Outward shift of the neighbours and maximum shift of a host atom across point defects in crystals that contain iron

I ran EAM calculations in LAMMPS 22 Jul 2025 for 8 point defects in crystals that contain iron. The table gives their outward shift of the neighbours and maximum shift of a host atom.

| crystal | crystal structure | defect | mean outward shift of neighbours (Å) | max. shift of a host atom (Å) |
|---|---|---|---|---|
| Fe2Co3 | I4/mmm | Co vacancy (8-fold site), cell of 24 atoms | -0.10 | 0.10 |
| FeCo6Pt | P4/mmm | Pt vacancy, cell of 31 atoms | -0.06 | 0.06 |
| FeNiPt2 | P4/mmm | Fe-on-Pt antisite, cell of 32 atoms | -0.04 | 0.05 |
| FeNi6Pt | P4/mmm | Ni-on-Pt antisite, cell of 32 atoms | -0.03 | 0.03 |
| FeNi | WC type | Ni-on-Fe antisite, cell of 36 atoms | 0.00 | 0.02 |
| Fe2Co3Ni3 | P4mm | Co-on-Fe antisite (next to 8 Co and 4 Ni), cell of 32 atoms | 0.00 | 0.00 |
| Fe4CoNi3 | Cmmm | Ni-on-Fe antisite, cell of 32 atoms | 0.00 | 0.01 |
| Fe6Co3Ni2Pd | Cmmm | Ni-on-Fe antisite (next to 4 Co, 4 Fe and 4 Ni), cell of 24 atoms | 0.00 | 0.01 |

Outward shift of the neighbours and maximum shift of a host atom mostly move in opposite directions. Where the outward shift of the neighbours is larger, the maximum shift of a host atom is usually smaller.